The following table gathers 8 crystals of two elements, together with their Drude plasma energy and mean nearest-neighbour distance as calculated at the PBEsol level in GPAW.

| crystal | structure | Drude plasma energy (eV) | mean nearest-neighbour distance (Å) |
|---|---|---|---|
| WN | Cm | 2.365 | 2.080 |
| YSi | Cmcm | 3.728 | 2.704 |
| LuI2 | fluorite | 3.915 | 3.175 |
| Zr2Ag | I4/mmm | 4.194 | 2.983 |
| LuAg2 | I4/mmm | 4.993 | 2.944 |
| AgRh | P4/mmm | 6.476 | 2.692 |
| BePd | CsCl type | 7.080 | 2.428 |
| Al5Cu | P2/m | 9.450 | 2.707 |

Of all the crystals here, Al5Cu has the highest Drude plasma energy (9.450 eV), while WN has the lowest (2.365 eV). The Drude plasma energy and the mean nearest-neighbour distance do not appear to be related in any clear way for these crystals.